**Results for tantalum-doped crystals: substitution energy, change in volume per atom and distance to the site's neighbours**

This entry records the substitution energy, change in volume per atom and distance to the site's neighbours of 15 tantalum-doped crystals. The values came from PET-OMat-S calculations run in UPET.

| crystal | crystal structure | defect | substitution energy (eV) | change in volume (%) | mean distance to neighbours (Å) |
|---|---|---|---|---|---|
| WB2 | P6_3/mmc | Ta-doped, cell of 48 atoms | -0.877 | 0.359 | 2.366 |
| NbCrN | P4/nmm | Ta-doped, cell of 24 atoms | -0.290 | -0.122 | 2.176 |
| NbWSi3C5 | P3m1 | Ta-doped, cell of 40 atoms | -0.242 | -0.047 | 2.088 |
| HfNbCN | R3m | Ta-doped, cell of 28 atoms | -0.205 | -0.143 | 2.235 |
| NbMoN2 | Pmm2 | Ta-doped, cell of 32 atoms | -0.176 | -0.056 | 2.214 |
| NbTl3Se4 | I-43m | Ta-doped, cell of 32 atoms | -0.094 | 0.197 | 2.420 |
| Mg3WN4 | Pmn2_1 | Ta-doped, cell of 32 atoms | 0.020 | 0.609 | 1.953 |
| Nb3S4 | P6_3/m | Ta-doped, cell of 28 atoms | 0.175 | -0.152 | 2.621 |
| Hf2MoSiC4 | P3m1 | Ta-doped, cell of 32 atoms | 0.460 | -0.774 | 2.070 |
| Hf3C2N | Immm | Ta-doped, cell of 30 atoms | 1.020 | -0.695 | 2.274 |
| BaNaP6 | Cm | Ta-doped, cell of 32 atoms | 1.112 | 1.508 | 2.568 |
| Zr3HfO8 | I-42m | Ta-doped, cell of 48 atoms | 1.860 | -0.822 | 1.932 |
| ZrO2 | P4_2/nmc | Ta-doped, cell of 24 atoms | 2.670 | -2.120 | 1.946 |
| NaMg4Sc | F-43m | Ta-doped, cell of 24 atoms | 2.708 | -2.871 | 3.430 |
| SrPt2 | cubic Laves | Ta-doped, cell of 24 atoms | 3.222 | -1.169 | 3.275 |

- The substitution energy ranged from -0.877 eV for Ta-doped WB2 up to 3.222 eV for Ta-doped SrPt2.
- A higher substitution energy tended to go with a smaller change in volume per atom in this table.
- One case ran the other way: Ta-doped BaNaP6, with the higher substitution energy (1.112 eV against -0.205 eV for Ta-doped HfNbCN), had a change in volume per atom of 1.508 %, larger than the -0.143 % of Ta-doped HfNbCN.
- For the 6 crystals that contain niobium, the mean substitution energy came to -0.139 eV. For the remaining crystals it came to 1.355 eV.